**Table of Fermi velocity and net spin moment per atom for crystals that contain chromium**

Here 8 crystals that contain chromium are listed with Fermi velocity and net spin moment per atom. These values were calculated in CP2K with LDA. Relaxation of the structures was done separately, with PBEsol. The mean atomic mass is not a calculated result. It follows from the formula.

```
crystal             mean Fermi velocity (×10⁵ m/s)  mean atomic mass (u)  net moment per atom (μB)
CrGaCo2 (Heusler)                             1.26                  59.9                      0.76
CrFeAs2 (P-3m1)                               1.68                  64.4                      0.00
CrGe (zinc blende)                            1.75                  62.3                      1.05
CrFeAsP (P3m1)                                1.86                  53.4                      0.00
ZrCrCN (P3m1)                                 2.11                  42.3                      0.00
CrGe (P6_3/mmc)                               2.21                  62.3                      1.00
MnCrTe2 (P-3m1)                               3.58                  90.5                      1.84
Cr2SbTe (P-6m2)                               3.95                  88.3                      1.54
```

Where the mean atomic mass is higher, the net spin moment per atom is usually larger too. The tendency fails for CrFeAs2 and CrGaCo2. The mean atomic mass is 64.4 u for CrFeAs2 and 59.9 u for CrGaCo2. The net spin moment per atom is 0.00 μB for CrFeAs2 and 0.76 μB for CrGaCo2, so that of CrFeAs2 is smaller.